Data on surface energy, electron affinity, band gap and mean nearest-neighbour distance for films with (11-20) faces

This table gives the surface energy, electron affinity, band gap and mean nearest-neighbour distance of 15 films with (11-20) faces. Every value was computed with PBEsol using GPAW.

| crystal | crystal structure | film | surface energy (J/m²) | electron affinity (eV) | band gap (eV) | mean nearest-neighbour distance (Å) |
|---|---|---|---|---|---|---|
| SrCdF4(11-20) | R-3m | 4.0 Å | 0.421 | 2.657 | 4.455 | 2.265 |
| BaNa2S2(11-20) | P-3m1 | 6.8 Å | 0.571 | 2.196 | 2.035 | 2.808 |
| Zn2TeS(11-20) | R3m | 8.1 Å | 0.275 | 3.633 | 1.862 | 2.356 |
| TaAgO3(11-20) | R-3c | 11.0 Å | 0.908 | 3.824 | 1.852 | 1.987 |
| ZnCd2Te3(11-20) | P3m1 | 6.7 Å | 0.294 | 3.680 | 1.577 | 2.677 |
| CdSe(11-20) | wurtzite | 8.6 Å | 0.303 | 4.270 | 1.559 | 2.579 |
| ScInSe3(11-20) | P6_3/mmc | 4.3 Å | 0.271 | 4.175 | 1.502 | 2.586 |
| NaS(11-20) | P6_3/mmc | 8.9 Å | 0.415 | 2.598 | 1.379 | 2.452 |
| CdPbTeSe(11-20) | P3m1 | 9.2 Å | 0.176 | 3.522 | 1.301 | 2.703 |
| AgBiS2(11-20) | R-3m | 4.0 Å | 0.326 | 3.489 | 1.260 | 2.415 |
| AlBP2(11-20) | P3m1 | 3.5 Å | 0.602 | 4.454 | 1.126 | 1.976 |
| GaAlAs2(11-20) | R3m | 8.0 Å | 0.746 | 4.212 | 0.992 | 2.445 |
| AlGa3Sb4(11-20) | P3m1 | 8.6 Å | 0.505 | 3.971 | 0.920 | 2.628 |
| Al2BAs3(11-20) | P3m1 | 7.6 Å | 0.626 | 4.441 | 0.769 | 2.243 |
| CdSnP2(11-20) | P3m1 | 8.3 Å | 0.488 | 4.488 | 0.641 | 2.473 |

In general, a larger electron affinity goes with a smaller band gap in this table. Consider Zn2TeS(11-20) and NaS(11-20). Although the electron affinity of Zn2TeS(11-20) is larger (3.633 eV against 2.598 eV), its band gap is larger: 1.862 eV against 1.379 eV. The comparison of TaAgO3(11-20) with AgBiS2(11-20) runs against the tendency too: electron affinity is 3.824 eV for TaAgO3(11-20) and 3.489 eV for AgBiS2(11-20), so TaAgO3(11-20) has the larger electron affinity, but band gap is 1.852 eV for TaAgO3(11-20) and 1.260 eV for AgBiS2(11-20), which makes it larger for TaAgO3(11-20). Crystals that contain sulfur, 4 in all, reach a mean electron affinity of 2.979 eV. The remaining ones come to 3.972 eV. At 4.488 eV, the electron affinity of CdSnP2(11-20) is the largest listed. BaNa2S2(11-20) sits at the other end with 2.196 eV.